# Results for crystals that contain carbon: minimum direct gap and volume per atom

For 12 crystals that contain carbon, the minimum direct gap and volume per atom were calculated with LDA, using VASP, and are summarised in the table.

```
crystal              minimum direct gap (eV)  volume per atom (Å³)
K2PdC2 (P-3m1)                           1.4                  22.2
Si7C (I-42m)                             0.3                  16.9
HfTiC2 (R3m)                             0.2                  13.9
Mg2C (antifluorite)                      1.8                  12.9
RbZnCO3F (P-6m2)                         1.1                  12.6
MgC2 (rutile)                            2.6                  12.2
SiC (Pnnm)                               1.7                  10.7
SiC (P4_2/mnm)                           2.8                  10.7
Si4GeC5 (R3m)                            2.6                  10.5
SiC (zinc blende)                        4.5                  10.2
B4C (R-3m)                               1.5                   7.2
BeCN2 (I-42d)                            3.8                   6.0
```

The volume per atom is largest for K2PdC2, with 22.2 Å³, and smallest for BeCN2, with 6.0 Å³. On the whole, the volume per atom is smaller where the minimum direct gap is larger, although the tendency is not strict. An exception is seen for MgC2 and B4C: MgC2 has the larger minimum direct gap of the two (2.6 eV against 1.5 eV), yet its volume per atom is larger (12.2 Å³ against 7.2 Å³).